I calculated the maximum zone-centre phonon frequency without LO shift, mean nearest-neighbour distance, minimum optical phonon frequency and band gap of 6 crystals that contain boron with BLYP in SIESTA, and the table below lists the results.

```
crystal,structure,"max. phonon at Γ, no LO shift (cm⁻¹)",mean nearest-neighbour distance (Å),min. optical phonon at Γ (cm⁻¹),band gap (eV)
B3PN2,Imm2,982.01,1.6690,385,1.32
AlB2PN2,P3m1,1008.50,1.6818,171,0.59
Sc3SnB,Pm-3m,442.15,2.5499,111,0.00
Sc3PbB,Pm-3m,440.55,2.5670,101,0.00
Sc3InB,Pm-3m,419.75,2.5666,109,0.00
VB2,P6/mmm,866.09,1.9454,412,0.00
```

Crystals with a higher maximum zone-centre phonon frequency without LO shift mostly have a smaller mean nearest-neighbour distance, though not without exceptions. AlB2PN2 does not fit this: its maximum zone-centre phonon frequency without LO shift is higher than that of B3PN2 (1008.50 cm⁻¹ against 982.01 cm⁻¹), yet its mean nearest-neighbour distance is larger (1.6818 Å against 1.6690 Å). Of all entries, Sc3PbB comes out with the largest mean nearest-neighbour distance (2.5670 Å), while B3PN2 has the smallest (1.6690 Å). Measured band gaps are usually larger than those calculated with BLYP.